Table of crystals of space group P-43m with band gaps

The numbers below are calculated, not measured: band gaps for 11 crystals of space group P-43m, obtained with HSE06@PBE in GPAW. Before these calculations, the structures had been relaxed with a different method, PBE. Keep in mind that the mean atomic mass comes from the formula, not from the calculations.

| crystal | band gap (eV) | mean atomic mass (u) |
|---|---|---|
| Mg3ZnO4 | 4.3 | 25 |
| Al4As3P | 2.0 | 45 |
| Cd4TeS3 | 1.4 | 84 |
| Zn4S3O | 2.2 | 47 |
| Mg3CdSe4 | 2.8 | 63 |
| B4SbP3 | 1.6 | 32 |
| MgZn3Se4 | 2.4 | 67 |
| Na3YZnSe4 | 2.3 | 60 |
| Al3BAs4 | 1.2 | 49 |
| Al4Sb3P | 1.4 | 63 |
| Mg4TeSe3 | 2.9 | 58 |

Of all the entries, Al3BAs4 has the smallest band gap (1.2 eV), while Mg3ZnO4 has the largest (4.3 eV). Mean atomic mass and band gap don't seem to be connected in any obvious way here.